This table reports the band gap, ionisation energy and electron affinity of 11 films that contain titanium, calculated with LDA using CP2K.

\begin{tabular}{lrrrrr}
\hline
crystal & crystal structure & film & band gap (eV) & ionisation energy (eV) & electron affinity (eV) \\
\hline
TiSnS4(110) & Imma & 7.5 Å & 0.54 & 6.160 & 5.6 \\
Ti3Sn3Se2S10(110) & – & 8 Å, Se at the surface & 0.51 & 6.182 & 5.7 \\
KLaTi2O6(100) & I-42m & 10.9 Å & 2.38 & 6.564 & 4.2 \\
Ti3SeO5(001) & – & 14 Å, Se at the surface & 1.37 & 6.650 & 5.3 \\
Ti2SeO3(001) & – & 9 Å, Se at the surface & 1.51 & 6.655 & 5.1 \\
TiO2(110) & I4\_1/amd & 6.7 Å & 2.16 & 6.747 & 4.6 \\
Ti2SO3(001) & – & 9 Å, S at the surface & 1.85 & 7.179 & 5.3 \\
Ti3SO5(001) & – & 14 Å, S at the surface & 1.74 & 7.184 & 5.4 \\
ZrTiO4(010) & Pc & 14.8 Å & 2.64 & 7.556 & 4.9 \\
TiSnO4(010) & Cmmm & 6.7 Å & 2.45 & 7.821 & 5.4 \\
TiSiO4(100) & Cmmm & 6.2 Å & 3.20 & 8.140 & 4.9 \\
\hline
\end{tabular}

Of all entries, KLaTi2O6(100) has the smallest electron affinity at 4.2 eV, whereas Ti3Sn3Se2S10(110) reaches 5.7 eV, the largest electron affinity listed. In most cases, a larger band gap goes together with a smaller electron affinity. This does not hold for TiSnO4(010) compared with Ti2SeO3(001). With a larger band gap, 2.45 eV versus 1.51 eV, TiSnO4(010) nonetheless has a larger electron affinity, 5.4 eV versus 5.1 eV. A mean electron affinity of 5.6 eV is found for the 3 entries that contain tin, while the remaining entries give 5.0 eV.